### Crystals that contain calcium and their calculated mean nearest-neighbour distance, Poisson's ratio, density and bulk modulus

In this exercise we examine 16 crystals that contain calcium. The table reports their mean nearest-neighbour distance, Poisson's ratio, density and bulk modulus, each calculated with PBE as implemented in SIESTA. These calculations say nothing about whether all of the crystals can be made. Some are purely hypothetical and exist only on paper.

\begin{tabular}{lrrrr}
\hline
crystal & mean nearest-neighbour distance (Å) & Poisson's ratio & density (g/cm³) & bulk modulus (GPa) \\
\hline
SrCa3 (Cu3Au type) & 3.93 & 0.38 & 2.0 & 22 \\
BaCa3 (Fm-3m) & 3.87 & 0.28 & 2.4 & 17 \\
SrCaAsBr (P4/mmm) & 3.07 & 0.24 & 3.9 & 37 \\
Sr2Ca2AsPBr2 (I4/mmm) & 3.03 & 0.24 & 3.7 & 39 \\
CaLiAlAg (F-43m) & 2.97 & 0.38 & 3.7 & 42 \\
CaPd5 (P6/mmm) & 2.75 & 0.31 & 8.6 & 116 \\
CaCdGeSe3 (P-6) & 2.75 & 0.39 & 4.6 & 42 \\
CaCdPCl (Pmm2) & 2.64 & 0.27 & 3.8 & 46 \\
CaCu5 (P6/mmm) & 2.58 & 0.30 & 6.5 & 91 \\
Ca2AsH (P4/mmm) & 2.56 & 0.21 & 2.9 & 43 \\
Ca3P4 (Fdd2) & 2.54 & 0.24 & 2.6 & 49 \\
BaSrCa2F8 (P2/m) & 2.42 & 0.32 & 3.9 & 75 \\
CaO (rock salt) & 2.42 & 0.21 & 3.3 & 110 \\
CaRuO3 (cubic perovskite) & 2.12 & 0.32 & 5.2 & 170 \\
CaTiO3 (cubic perovskite) & 2.11 & 0.25 & 3.8 & 176 \\
CaCuO2 (P4/mmm) & 2.09 & 0.27 & 4.6 & 120 \\
\hline
\end{tabular}

A general tendency may be observed here: the larger the mean nearest-neighbour distance, the lower, as a rule, the bulk modulus. Consider, as a counterexample, CaPd5 and Ca3P4. The mean nearest-neighbour distance is 2.75 Å for CaPd5 and 2.54 Å for Ca3P4, whereas the bulk modulus is 116 GPa and 49 GPa, so the bulk modulus of CaPd5 is higher despite its larger mean nearest-neighbour distance. The 4 crystals that contain oxygen have a mean bulk modulus of 144 GPa, the others one of 52 GPa.